Calculated shear modulus, mean nearest-neighbour distance and bulk modulus for elemental crystals

This page lists the shear modulus, mean nearest-neighbour distance and bulk modulus of 9 elemental crystals. I calculated all values with WC in GPAW.

```
crystal	shear modulus (GPa)	mean nearest-neighbour distance (Å)	bulk modulus (GPa)
C (diamond)	528.06	1.5395	450.88
Ir (fcc)	237.57	2.7145	379.75
Nb (bcc)	27.62	2.8341	179.18
Ti (fcc)	36.48	2.8660	116.92
Si (P6_3/mmc)	60.68	2.3495	94.08
Sn (diamond)	21.79	2.8272	42.18
Li (fcc)	5.55	3.0789	13.39
Ba (bcc)	6.45	4.2272	9.40
Na (bcc)	2.75	3.6326	7.54
```

Bulk modulus ranges from 7.54 GPa for Na up to 450.88 GPa for C. Sorting by bulk modulus puts the crystals roughly, but not exactly, in order of rising shear modulus. Nb does not fit the trend. Compared with Si, its bulk modulus is higher (179.18 GPa against 94.08 GPa), while its shear modulus is lower (27.62 GPa against 60.68 GPa).